## Lattice parameter a and density of crystals with the rock-salt structure

Below are lattice parameter a and density of 17 crystals with the rock-salt structure, calculated with PBE using VASP 6.6.1. Unlike the other columns, the mean atomic mass needs no calculation beyond the formula.

| crystal | mean atomic mass (u) | a (Å) | density (g/cm³) |
|---|---|---|---|
| HgO | 108.29 | 4.93 | 12.0 |
| PdC | 59.22 | 4.42 | 9.1 |
| RuSi | 64.58 | 4.88 | 7.4 |
| PbS | 119.63 | 5.99 | 7.3 |
| AgI | 117.39 | 6.16 | 6.7 |
| TbBi | 183.95 | 6.40 | 9.3 |
| CoSi | 43.51 | 4.66 | 5.7 |
| HfS | 105.28 | 5.16 | 10.2 |
| ZrS | 61.64 | 5.23 | 5.7 |
| ZnSe | 72.18 | 5.37 | 6.2 |
| GdN | 85.63 | 4.98 | 9.2 |
| GaBi | 139.35 | 6.00 | 8.6 |
| FeN | 34.93 | 4.07 | 6.9 |
| BeO | 12.51 | 3.65 | 3.4 |
| GeSb | 97.19 | 5.82 | 6.5 |
| LuBi | 191.97 | 6.23 | 10.6 |
| GeO | 44.31 | 4.77 | 5.4 |

The lattice parameter a is largest for TbBi and smallest for BeO, at 6.40 Å and 3.65 Å respectively. On the whole, lattice parameter a follows mean atomic mass: where the mean atomic mass is higher, the lattice parameter a tends to be larger. The trend does not hold for HgO and ZnSe. Although the mean atomic mass of HgO is higher (108.29 u versus 72.18 u), its lattice parameter a is smaller (4.93 Å versus 5.37 Å). Averaged over the 3 crystals that contain bismuth, the lattice parameter a is 6.21 Å. The remaining crystals average 5.01 Å.